The following table contains the gap between filled and empty levels, maximum shift of a host atom and outward shift of the neighbours of 10 point defects in crystals that contain silicon. All values are calculated, using PBEsol in VASP.

| crystal | crystal structure | defect | gap between filled and empty levels (eV) | max. shift of a host atom (Å) | mean outward shift of neighbours (Å) |
|---|---|---|---|---|---|
| Si2GeSn3N8 | Pm | N vacancy (site 1 of 8), cell of 27 atoms | 0.00 | 0.33 | -0.053 |
| MgSiO3 | Pnma | Si-on-Mg antisite, cell of 40 atoms | 2.78 | 0.17 | 0.079 |
| Si7Sn | P-43m | Sn vacancy, cell of 63 atoms | 0.00 | 0.39 | -0.388 |
| Si11Ge3 | R3m | Ge vacancy (next to 3 Ge and 1 Si), cell of 41 atoms | 0.00 | 1.89 | -0.536 |
| Li4Mg2SiSn | Cmm2 | Li vacancy (site 1 of 5), cell of 31 atoms | 0.00 | 0.84 | -0.332 |
| Si2GeN4 | P2_1/m | Si-on-Ge antisite, cell of 28 atoms | 3.67 | 0.08 | -0.074 |
| Si5GeN8 | F-43m | N vacancy (next to 4 Si), cell of 27 atoms | 0.00 | 0.06 | 0.010 |
| SiGeO4 | C222_1 | O vacancy (site 2 of 2), cell of 23 atoms | 4.54 | 0.56 | -0.285 |
| Si2SnN4 | Cc | Sn vacancy, cell of 27 atoms | 0.00 | 0.36 | -0.120 |
| Cd2SiGeAs4 | I-4 | Si vacancy, cell of 31 atoms | 0.00 | 0.64 | -0.589 |

The outward shift of the neighbours ranges from -0.589 Å for the Si vacancy in Cd2SiGeAs4 to 0.079 Å for the Si-on-Mg antisite in MgSiO3. There is a general tendency for the outward shift of the neighbours to be smaller in crystals whose maximum shift of a host atom is larger. The tendency does not hold for the N vacancy in Si2GeSn3N8 and the Si-on-Ge antisite in Si2GeN4. Although the maximum shift of a host atom of the N vacancy in Si2GeSn3N8 is larger (0.33 Å, compared with 0.08 Å), its outward shift of the neighbours of -0.053 Å is larger than the -0.074 Å of the Si-on-Ge antisite in Si2GeN4. For the 4 entries that contain nitrogen, the outward shift of the neighbours averages -0.059 Å. The remaining entries average -0.342 Å.